## Calculated basal-plane product of resistivity and mean free path and c-axis Drude plasma energy of crystals of space group P4/nmm

Here we list 21 crystals of space group P4/nmm together with their basal-plane product of resistivity and mean free path and c-axis Drude plasma energy. The values are results of PBEsol calculations that we run in the unnamed code.

| crystal | basal-plane product of resistivity and mean free path (×10⁻¹⁶ Ω m²) | c-axis Drude plasma energy (eV) |
|---|---|---|
| RhRu | 3.71 | 8.084 |
| NiRu | 3.98 | 5.983 |
| PdRu | 4.20 | 5.263 |
| PtRu | 4.55 | 5.857 |
| AlCu2 | 5.83 | 8.261 |
| AlAg | 6.69 | 7.029 |
| NbW | 6.79 | 7.524 |
| TaW | 6.87 | 7.348 |
| AgPd | 8.21 | 5.658 |
| Cu2Ag | 8.63 | 8.161 |
| MgAu | 8.99 | 7.082 |
| HfTiSi | 10.08 | 3.154 |
| ScHfSb | 11.02 | 2.042 |
| TiAu | 11.18 | 3.035 |
| HfTaSi | 13.53 | 2.817 |
| ScHfSn | 14.61 | 1.705 |
| YTiGa | 15.15 | 2.206 |
| TaSiSb | 34.66 | 2.593 |
| NbGeSb | 39.10 | 2.183 |
| NbSiAs | 44.36 | 1.892 |
| NaAlGe | 45.83 | 0.431 |

Crystals with a larger basal-plane product of resistivity and mean free path mostly have a lower c-axis Drude plasma energy. Compare Cu2Ag with PdRu: Cu2Ag has the larger basal-plane product of resistivity and mean free path, 8.63 ×10⁻¹⁶ Ω m² against 4.20 ×10⁻¹⁶ Ω m², while its c-axis Drude plasma energy of 8.161 eV is higher than the 5.263 eV of PdRu. NbW and NiRu likewise go against it. With 6.79 ×10⁻¹⁶ Ω m², NbW has a larger basal-plane product of resistivity and mean free path than NiRu with 3.98 ×10⁻¹⁶ Ω m², yet the c-axis Drude plasma energy of NbW (7.524 eV) is higher than that of NiRu (5.983 eV). A mean c-axis Drude plasma energy of 2.273 eV holds for the 3 crystals that contain antimony, against 5.083 eV for the remaining ones. The table places AlCu2 at one end of the c-axis Drude plasma energy range, with 8.261 eV, and NaAlGe at the other, with 0.431 eV.